Calculated densities of states near the Fermi level for crystals that contain titanium

Here we have 9 crystals that contain titanium, and the table gives their densities of states near the Fermi level as we calculate them with revTPSS in VASP. The structures we start from come out of an earlier relaxation with r2SCAN, not with the method used here. The formula alone fixes the mean atomic mass, so that column needs no calculation.

```
crystal             DOS within 0.2 eV of the Fermi level (states/eV per atom)  mean atomic mass (u)
Ti2TaAl6 (C222)                                                          1.08                 48.73
Ti2TaN3 (Cm)                                                             0.72                 53.12
BaHfTi2O6 (P4/mmm)                                                       0.47                 50.75
TiWSiGe (Pmm2)                                                           0.42                 83.11
HfTiSiGe (P2_1/m)                                                        0.39                 81.77
TiGe2 (Fddd)                                                             0.36                 64.38
HfTiCN (R3m)                                                             0.30                 63.09
HfTiCN (P4mm)                                                            0.25                 63.09
K2TiMoO6 (P4/mmm)                                                        0.09                 31.80
```

Ti2TaAl6 has the highest density of states near the Fermi level in the table, 1.08 states/eV per atom, and K2TiMoO6 has the lowest, 0.09 states/eV per atom. Mean atomic mass goes up and down with no clear relation to density of states near the Fermi level in these crystals.